## Calculated values: density and mean nearest-neighbour distance of crystals that contain nitrogen

In the following table, 10 crystals that contain nitrogen are compared by their density and mean nearest-neighbour distance, as calculated with PBE in VASP 6.6.1. Unlike the other columns, the mean atomic mass is derived from the formula rather than from the calculations.

| crystal | structure | mean atomic mass (u) | density (g/cm³) | mean nearest-neighbour distance (Å) |
|---|---|---|---|---|
| ScAlN2 | Cm | 25.0 | 3.364 | 1.9500 |
| ScAl4GaN6 | P3m1 | 25.6 | 3.703 | 1.9257 |
| Sc2BN3 | Immm | 23.8 | 3.990 | 1.9741 |
| NaNbN2 | R-3m | 36.0 | 4.937 | 2.2161 |
| Y2Sc3N5 | C2/m | 38.3 | 4.951 | 2.2869 |
| Zr3HfSi2N8 | Pm | 44.3 | 5.041 | 1.9043 |
| GeSn2N4 | I-42d | 52.3 | 6.273 | 1.9299 |
| ZrTiN2 | Pmmn | 41.8 | 6.369 | 2.1853 |
| Ta3Nb5N8 | Imm2 | 70.0 | 10.822 | 2.2060 |
| Ta5CrN6 | P-31m | 86.7 | 13.677 | 2.1952 |

Of the crystals listed, Ta5CrN6 has the highest density, at 13.677 g/cm³, and ScAlN2 has the lowest, at 3.364 g/cm³. Crystals with a higher density generally have a higher mean atomic mass as well. Compared with ScAlN2, Sc2BN3 has a higher density (3.990 g/cm³ versus 3.364 g/cm³) but a lower mean atomic mass (23.8 u versus 25.0 u), contrary to the general pattern. Although its atoms are heavier, ScAlN2 is the less dense of the two, because they take up more room: 12.334 Å³ per atom against 9.901 Å³ for Sc2BN3.